This table collects calculated outward shift of the neighbours and maximum shift of a host atom for 14 point defects in crystals that contain mercury, obtained with Stillinger-Weber in LAMMPS.

| crystal | crystal structure | defect | mean outward shift of neighbours (Å) | max. shift of a host atom (Å) |
|---|---|---|---|---|
| Hg2SeS | P-4m2 | Hg-on-S antisite, cell of 32 atoms | 0.42 | 0.42 |
| Hg3Te2S | P3m1 | Hg-on-S antisite, cell of 24 atoms | 0.37 | 0.38 |
| ZnHg2Te2S | Imm2 | Te-on-S antisite, cell of 30 atoms | 0.21 | 0.22 |
| CdHgSeS | R3m | Hg-on-S antisite, cell of 28 atoms | 0.13 | 0.19 |
| Hg6Te5S | P3m1 | Te-on-Hg antisite (site 3 of 6), cell of 36 atoms | 0.12 | 0.21 |
| Zn4HgSe2S3 | R3m | Se-on-S antisite (site 3 of 3), cell of 30 atoms | 0.07 | 0.12 |
| Cd3HgSeS3 | P3m1 | Cd vacancy (next to 4 S), cell of 31 atoms | 0.02 | 0.02 |
| Cd5HgS6 | P3m1 | Hg-on-Cd antisite (site 4 of 5), cell of 36 atoms | 0.01 | 0.01 |
| Cd2HgSe3 | P3m1 | Cd vacancy (site 2 of 2), cell of 23 atoms | 0.00 | 0.00 |
| Cd4HgTe3Se2 | Imm2 | Hg-on-Cd antisite (site 2 of 4), cell of 30 atoms | 0.00 | 0.02 |
| ZnHgS2 | Cm | S vacancy (next to 3 Hg and 1 Zn), +0.5% biaxial strain in the (10-10) plane, cell of 31 atoms | -0.20 | 0.35 |
| Zn3Hg2Se3S2 | R3m | Hg vacancy (next to 1 S and 3 Se), cell of 29 atoms | -0.31 | 0.44 |
| ZnCd3HgSe5 | Cm | Zn vacancy, cell of 39 atoms | -0.40 | 0.43 |
| ZnHgTeS | P3m1 | Te vacancy, cell of 35 atoms | -0.76 | 2.77 |

Of all entries, the Te vacancy in ZnHgTeS has the largest maximum shift of a host atom (2.77 Å) and the Cd vacancy in Cd2HgSe3 the smallest maximum shift of a host atom (0.00 Å). In this set, the outward shift of the neighbours does not follow the maximum shift of a host atom in any clear way.